The following table gives calculated mean nearest-neighbour distance, ionisation energy, effective hole mass and electron affinity for 9 sheets that contain oxygen. The calculations used rVV10 as implemented in the unnamed code.

<table>
<tr><th>crystal</th><th>form</th><th>mean nearest-neighbour distance (Å)</th><th>ionisation energy (eV)</th><th>hole mass (mₑ)</th><th>electron affinity (eV)</th></tr>
<tr><td>PdN2O6</td><td>single layer</td><td>1.350</td><td>7.17</td><td>3.42</td><td>5.7</td></tr>
<tr><td>MgMn2O8</td><td>single layer</td><td>1.652</td><td>8.47</td><td>2.04</td><td>6.7</td></tr>
<tr><td>CaCl2O4</td><td>2 layers</td><td>1.728</td><td>4.92</td><td>4.57</td><td>2.5</td></tr>
<tr><td>MoO3</td><td>2 layers</td><td>1.777</td><td>8.55</td><td>1.21</td><td>6.8</td></tr>
<tr><td>WMoO6</td><td>2 layers</td><td>1.791</td><td>8.85</td><td>1.24</td><td>7.6</td></tr>
<tr><td>CoMoTeO6</td><td>2 layers</td><td>1.876</td><td>6.38</td><td>8.37</td><td>5.7</td></tr>
<tr><td>CrClO</td><td>3 layers</td><td>2.111</td><td>5.86</td><td>0.73</td><td>5.1</td></tr>
<tr><td>Sn2O3</td><td>single layer</td><td>2.112</td><td>5.56</td><td>1.13</td><td>3.8</td></tr>
<tr><td>Tl2O</td><td>single layer</td><td>2.576</td><td>4.96</td><td>0.24</td><td>4.0</td></tr>
</table>

A larger effective hole mass tends to go with a smaller mean nearest-neighbour distance, although not in every case. CoMoTeO6 has a larger effective hole mass than MgMn2O8 (8.37 mₑ against 2.04 mₑ), yet its mean nearest-neighbour distance is larger, at 1.876 Å against 1.652 Å. Of all entries, the largest effective hole mass belongs to CoMoTeO6 (8.37 mₑ) and the smallest effective hole mass to Tl2O (0.24 mₑ).